Calculated density and mean nearest-neighbour distance of crystals that contain nickel

I computed the density and mean nearest-neighbour distance of 14 crystals that contain nickel at the PET-OMat-S level with UPET, and the table below summarizes the values. Unlike the other columns, the mean atomic mass was not calculated but obtained from the formula.

| crystal | structure | density (g/cm³) | mean nearest-neighbour distance (Å) | mean atomic mass (u) |
|---|---|---|---|---|
| FeNiAuPt | Pmmm | 14.787 | 2.67 | 126.6 |
| Ni3Sn2Bi2 | C2/m | 9.998 | 2.66 | 118.8 |
| LuYNi2Sb2 | P-4m2 | 8.271 | 2.72 | 104.1 |
| NiPdGe | P4/nmm | 9.513 | 2.42 | 79.2 |
| InNi2Ge | Heusler | 8.810 | 2.65 | 76.2 |
| MnGaNiSn | F-43m | 7.753 | 2.76 | 75.5 |
| CoNi3Pd2 | Amm2 | 9.985 | 2.50 | 74.6 |
| LiInCdNi | F-43m | 7.493 | 2.76 | 73.2 |
| ScNi6Te2C2 | Pm | 6.789 | 2.04 | 61.5 |
| HfCo2NiSi4 | Pm | 7.374 | 2.35 | 58.4 |
| Ni2AsP | P-6m2 | 6.900 | 2.37 | 55.8 |
| CoNiSi | P3m1 | 7.502 | 2.33 | 48.6 |
| CoNiRuSi6 | I4mm | 5.182 | 2.35 | 43.0 |
| CoNi3H4 | Pm-3m | 7.772 | 1.86 | 29.9 |

As a rule, though with some exceptions, I find a larger mean nearest-neighbour distance for crystals whose mean atomic mass is higher. The tendency does not hold for NiPdGe and LiInCdNi. The mean atomic mass of NiPdGe is higher (79.2 u, against 73.2 u for LiInCdNi). Its mean nearest-neighbour distance is smaller (2.42 Å, against 2.76 Å).